**Results for aluminium vacancies in crystals that contain nitrogen: gap between filled and empty levels and maximum atomic spin moment**

The following table holds results for 12 aluminium vacancies in crystals that contain nitrogen, namely their gap between filled and empty levels and maximum atomic spin moment. These were computed with PBEsol in VASP 6.6.1.

| crystal | crystal structure | defect | gap between filled and empty levels (eV) | max. spin moment of an atom (μB) |
|---|---|---|---|---|
| Al5BN6 | R3 | Al vacancy (site 2 of 3), cell of 47 atoms | 0.5 | 0.432 |
| AlN | wurtzite | Al vacancy, +2.4% biaxial strain in the (0001) plane, cell of 47 atoms | 0.4 | 0.412 |
| Ga3AlN4 | P-43m | Al vacancy, cell of 31 atoms | 0.4 | 0.420 |
| ScAlN2 | P3m1 | Al vacancy, cell of 35 atoms | 0.2 | 0.437 |
| Al2BN3 | – | Al vacancy, sheet, cell of 23 atoms | 0.2 | 0.561 |
| Al5GaN6 | P3m1 | Al vacancy (site 4 of 5), cell of 47 atoms | 0.1 | 0.457 |
| Al2GaInN4 | Pm | Al vacancy (site 2 of 2), cell of 31 atoms | 0.1 | 0.436 |
| Al4GaIn7N12 | P3m1 | Al vacancy (site 1 of 2), cell of 23 atoms | 0.0 | 0.483 |
| Al3Ga2InN6 | Cm | Al vacancy (site 1 of 3), cell of 35 atoms | 0.0 | 0.429 |
| AlIn2N3 | P3m1 | Al vacancy, cell of 23 atoms | 0.0 | 0.457 |
| Al4GaN5 | R3m | Al vacancy (site 2 of 4), cell of 39 atoms | 0.0 | 0.231 |
| Al2B3N5 | Cm | Al vacancy (site 2 of 2), cell of 29 atoms | 0.0 | 0.325 |

The maximum atomic spin moment ranges from 0.231 μB for the Al vacancy in Al4GaN5 to 0.561 μB for the Al vacancy in Al2BN3. The values in the table do not show any clear tendency linking the maximum atomic spin moment with the gap between filled and empty levels. The crystals the Al vacancy in Al5BN6 and the Al vacancy in ScAlN2 have nearly the same maximum atomic spin moment, 0.432 μB and 0.437 μB, but clearly different values of the gap between filled and empty levels, 0.5 eV and 0.2 eV.